Using UPET at the PET-OMat-S level, we obtain the distance to the site's neighbours and change in volume per atom of 13 point defects in crystals that contain silicon, listed in the table.

| crystal | crystal structure | defect | mean distance to neighbours (Å) | change in volume (%) |
|---|---|---|---|---|
| Si | diamond | C-doped, cell of 32 atoms | 2.0038 | -3.9 |
| SiGe3 | P6_3mc | As-doped, −1.6% biaxial strain in the (0001) plane, cell of 32 atoms | 2.4739 | 0.1 |
| Si2SnO6 | C2 | In-doped, cell of 36 atoms | 2.0419 | 0.1 |
| SiC | R3m | 3.12% Cu | 2.0103 | 0.4 |
| WSiGe | C2/m | Al-doped, cell of 36 atoms | 2.7053 | 0.4 |
| WSi2 | I4/mmm | Ge-doped, cell of 27 atoms | 2.6590 | 0.7 |
| NiPd2PtSi4 | Pm | 12.5% Au | 2.7362 | 1.0 |
| Si2GeSnC2 | P3m1 | 16.7% Bi | 2.3278 | 1.6 |
| SiGe2C | R3m | 25% Ga | 2.2681 | 3.5 |
| HfNiSi2 | Pmn2_1 | 12.5% Al | 2.6336 | 3.6 |
| Si3SnC4 | Amm2 | As-doped, cell of 32 atoms | 2.2936 | 4.4 |
| SiO2 | I-42d | 12.5% Fe | 1.8161 | 4.5 |
| HfSiO4 | Cmmm | 6.25% P | 2.0562 | 5.5 |

The change in volume per atom is largest for HfSiO4 with 6.25% P, at 5.5 %, and smallest for C-doped Si, at -3.9 %. In this table the change in volume per atom and the distance to the site's neighbours show no clear relation.